# Calculated values for crystals of space group P2/m that contain boron, bulk modulus and lattice parameter c

The following table gives calculated bulk modulus and lattice parameter c for 12 crystals of space group P2/m that contain boron. The calculations used PET-OMat-S and were carried out in UPET.

\begin{tabular}{lrr}
\hline
crystal & bulk modulus (GPa) & c (Å) \\
\hline
CrRuB8 & 262.1 & 5.50 \\
MnCrB8 & 261.4 & 5.43 \\
CrFeB8 & 256.8 & 5.39 \\
MnFeB8 & 256.2 & 5.34 \\
CrCoB8 & 251.0 & 5.36 \\
CrNiB8 & 248.3 & 5.34 \\
VMnB8 & 248.1 & 5.49 \\
MnWB8 & 238.3 & 5.61 \\
MnMoB8 & 234.4 & 5.60 \\
TiTa2VB4 & 217.9 & 5.54 \\
ScGaInBN4 & 111.2 & 5.80 \\
Sc2InBN4 & 96.9 & 5.75 \\
\hline
\end{tabular}

In most rows, a higher bulk modulus is paired with a smaller lattice parameter c. Treat this as a tendency, not a rule. When CrRuB8 and CrNiB8 are compared, the tendency is reversed: CrRuB8 has the higher bulk modulus, 262.1 GPa against 248.3 GPa, yet its lattice parameter c is larger, 5.50 Å against 5.34 Å. The bulk modulus spans a range from 96.9 GPa for Sc2InBN4 up to 262.1 GPa for CrRuB8. The series MnCrB8 261.4 GPa, MnMoB8 234.4 GPa, MnWB8 238.3 GPa replaces a single element by the next one down its group, yet the bulk modulus goes up at some steps and down at others.

Calculations of this kind do not tell us whether all of these crystals can be made, and some of them exist only on paper.